**Results for crystals of two elements: density, volume per atom and density of states near the Fermi level**

Here the calculated density, volume per atom and density of states near the Fermi level are shown for 11 crystals of two elements. The values come from LDA calculations carried out in CP2K. The mean atomic mass in the table is not a result of the calculations. It follows directly from the chemical formula.

```
crystal     structure  density (g/cm³)  mean atomic mass (u)  volume per atom (Å³)  DOS within 0.2 eV of the Fermi level (states/eV per atom)
VS          rock salt              5.1                 41.50                  13.5                                                       1.24
NiSb      zinc blende              6.9                 90.23                  21.7                                                       0.80
CrP         NiAs type              5.9                 41.48                  11.6                                                       0.59
Ge2Sn3         P4/mbm              7.3                100.28                  22.9                                                       0.47
Mg2Cd    antifluorite              3.7                 53.67                  24.3                                                       0.46
SiTe2       CdI2 type              5.8                 94.43                  26.8                                                       0.45
ZrBi         P6_3/mmc              9.8                150.10                  25.4                                                       0.43
Al2In       CdI2 type              4.9                 56.26                  19.1                                                       0.42
ZrAs         P6_3/mmc              7.1                 83.07                  19.5                                                       0.30
Si4C             C2/m              2.7                 24.87                  15.2                                                       0.09
Ge3Sn             R3m              5.7                 84.15                  24.6                                                       0.04
```

Looking at the volume per atom column, SiTe2 comes out on top with 26.8 Å³ and CrP at the bottom with 11.6 Å³. Across most of the table, the crystals with a higher mean atomic mass are also the ones with a larger volume per atom. This does not hold for NiSb and Mg2Cd. Although NiSb has the higher mean atomic mass of the two (90.23 u against 53.67 u), its volume per atom is smaller, at 21.7 Å³ against 24.3 Å³.